**Defect formation energy and maximum gap near the Fermi level computed for point defects in crystals that contain selenium**

Calculated defect formation energy and maximum gap near the Fermi level of 16 point defects in crystals that contain selenium (rev-vdW-DF2, VASP).

```
crystal	crystal structure	defect	defect formation energy (eV)	max. gap near the Fermi level (eV)
Ge2SeS	Pmn2_1	S-on-Se antisite, +2.4% biaxial strain in the (010) plane, cell of 32 atoms	-0.26	1.15
WSeS	P-6m2	Se-on-S antisite, cell of 24 atoms	0.58	0.89
GeSe	Pnma	Se vacancy, cell of 31 atoms	2.12	0.55
WMoTe2Se2	P3m1	W-on-Mo antisite, cell of 24 atoms	0.50	0.54
SnSeS	P6_3mc	S-on-Sn antisite, cell of 24 atoms	2.28	0.50
WMoTeSe3	P3m1	Se-on-Te antisite (next to 3 W), cell of 36 atoms	-0.90	0.46
Mo2TeSe2S	P3m1	Te-on-Se antisite (site 1 of 2), cell of 24 atoms	0.71	0.46
MoTeSe	P-6m2	H interstitial, cell of 25 atoms	1.04	0.38
Hf2Sn2Se5S3	P3m1	Hf interstitial, cell of 37 atoms	-2.40	0.38
Sb4Te2Se3S	Cm	Se-on-Te antisite (site 2 of 2), cell of 30 atoms	-0.18	0.38
MgIn2Se4	R-3m	Se vacancy (3-fold site), cell of 27 atoms	2.24	0.37
GeSb2Te3Se	R3m	Li interstitial, cell of 29 atoms	-0.74	0.32
GaInSe2	P3m1	Ga-on-In antisite (site 3 of 3), cell of 36 atoms	-0.25	0.27
WTeSe	P-3m1	Te vacancy, cell of 23 atoms	2.41	0.24
PdPtSe2S2	P-1	Pd-on-Pt antisite (site 2 of 2), cell of 24 atoms	-0.04	0.21
W2Te2SeS	P3m1	Te-on-W antisite (next to 3 S and 3 Te), cell of 24 atoms	3.93	0.21
```

At 3.93 eV, the defect formation energy of the Te-on-W antisite in W2Te2SeS is the highest defect formation energy in the table. At −2.40 eV, that of the Hf interstitial in Hf2Sn2Se5S3 is the lowest defect formation energy. The defect formation energy does not follow the maximum gap near the Fermi level in any clear way here. Only neutral defects are considered, and atoms are exchanged with the pure elements.